Calculated volume per atom and density of crystals that contain beryllium

Calculations with PBE in VASP 6.6.1 supply the volume per atom and density of the 14 crystals that contain beryllium shown below. Unlike the other columns, the mean atomic mass requires no calculation, being fixed by the formula.

| crystal | mean atomic mass (u) | volume per atom (Å³) | density (g/cm³) |
|---|---|---|---|
| BeTe2 (P6/mmm) | 88.07 | 25.3 | 5.78 |
| BeMo3Ge (Pm-3m) | 73.90 | 19.2 | 6.39 |
| Sc2BeSb2 (I4/mmm) | 68.49 | 24.9 | 4.56 |
| Cs2Be3 (Pm-3m) | 58.57 | 53.9 | 1.80 |
| Na3Be2GaSb3 (P6/mmm) | 58.00 | 37.1 | 2.60 |
| Be3Hg (Cu3Au type) | 56.91 | 11.7 | 8.09 |
| Be2Br3 (Cm) | 51.55 | 21.9 | 3.92 |
| Be4TeSe3 (Pmn2_1) | 50.07 | 18.7 | 4.45 |
| Be5Ir (P-62m) | 39.55 | 9.0 | 7.28 |
| Be4Te (Im-3m) | 32.73 | 17.2 | 3.16 |
| Be3S5 (P-43m) | 23.42 | 16.8 | 2.31 |
| Be2Al5 (P4/mmm) | 21.85 | 15.8 | 2.30 |
| Be2S (P-4m2) | 16.69 | 13.1 | 2.12 |
| Be2N (antifluorite) | 10.68 | 7.2 | 2.48 |

The volume per atom ranges from 7.2 Å³ for Be2N to 53.9 Å³ for Cs2Be3. In general, a larger volume per atom is accompanied by a higher mean atomic mass, though the relation is not strict. An exception is found in Be4Te and Be3Hg. The volume per atom of Be4Te is larger (17.2 Å³ against 11.7 Å³), but its mean atomic mass, at 32.73 u, is lower than that of Be3Hg, at 56.91 u.

With PBE, volumes tend to come out slightly too large. The densities are correspondingly somewhat too low.